### Calculated mean nearest-neighbour distance, work function and band gap of films that contain magnesium

For each of 16 films that contain magnesium, we calculated the mean nearest-neighbour distance, work function and band gap with PBE, using the unnamed plane-wave code, and the results are collected in the table below.

```
crystal            crystal structure                    film  mean nearest-neighbour distance (Å)  work function (eV)  band gap (eV)
La6MgIn(010)                      Cm                   9.4 Å                               3.3791                 2.8            0.0
LaMg(110)                  CsCl type                  14.0 Å                               3.3895                 3.2            0.0
Mg2Hf5Al3(11-20)                   –  8 Å, Mg at the surface                               2.9291                 3.3            0.0
Li2Mg(100)                      Cmcm                  12.2 Å                               2.8669                 3.4            0.0
Li2MgZnAg4(10-10)               R-3m                   6.6 Å                               2.6814                 3.6            0.0
Mg3ZnIn2(010)                  P-62m                   9.9 Å                               2.9796                 3.6            0.0
MgPb(10-10)                     R-3m                   9.3 Å                               3.0467                 3.7            0.0
Mg2CdO3(10-10)                 P-3m1                   8.1 Å                               2.0106                 3.7            0.0
Mg2PdPt(010)                    C2/m                   9.0 Å                               2.6703                 3.8            0.0
MgIn5(10-10)                   P-62m                   5.0 Å                               3.1419                 4.0            0.0
MgTiTlAg(110)                  F-43m                   9.6 Å                               2.8483                 4.1            0.0
MgAlAu2(10-10)              P6_3/mmc                   3.8 Å                               2.6875                 4.2            0.0
Mg2Sn2As3(11-20)                 R3m                   4.0 Å                               2.7241                 4.7            0.0
MgZn2CdO4(010)                  Amm2                  12.0 Å                               1.9600                 5.4            0.0
MgZnO2(100)                     Cmmm                   3.9 Å                               1.9339                 5.5            0.0
MgCuO3(0001)                     R-3                  18.2 Å                               1.9426                 7.2            0.0
```

Of all the crystals in the table, LaMg(110) has the largest mean nearest-neighbour distance, at 3.3895 Å, and MgZnO2(100) the smallest mean nearest-neighbour distance, at 1.9339 Å. If you sort the table by work function, you will find that a larger work function generally means a smaller mean nearest-neighbour distance. Not every pair follows this pattern. Compare MgIn5(10-10) and Li2MgZnAg4(10-10): MgIn5(10-10) has the larger work function, 4.0 eV to 3.6 eV, and still its mean nearest-neighbour distance, 3.1419 Å, is larger than the 2.6814 Å of Li2MgZnAg4(10-10).